The values in the table are not measured but calculated: volume per atom and density for 8 crystals of two elements, obtained with BLYP+D4 in GPAW. The mean atomic mass is not a result of the calculations. It follows directly from the chemical formula.

| crystal | volume per atom (Å³) | mean atomic mass (u) | density (g/cm³) |
|---|---|---|---|
| MgB2 (P6/mmm) | 9.2 | 15 | 2.77 |
| GaN (wurtzite) | 11.8 | 42 | 5.92 |
| ZrC (rock salt) | 13.0 | 52 | 6.59 |
| CaSe (zinc blende) | 34.8 | 60 | 2.84 |
| WS2 (P6_3/mmc) | 17.6 | 83 | 7.82 |
| PtS2 (CdI2 type) | 17.7 | 86 | 8.12 |
| CdSe (wurtzite) | 29.0 | 96 | 5.48 |
| PbTe (CsCl type) | 32.7 | 167 | 8.51 |

Looking down the volume per atom column, the largest value belongs to CaSe (34.8 Å³) and the smallest to MgB2 (9.2 Å³). On the whole, a higher mean atomic mass goes with a larger volume per atom in this table. Not every pair follows this. Although PtS2 has a higher mean atomic mass than CaSe (86 u against 60 u), its volume per atom is smaller (17.7 Å³ against 34.8 Å³).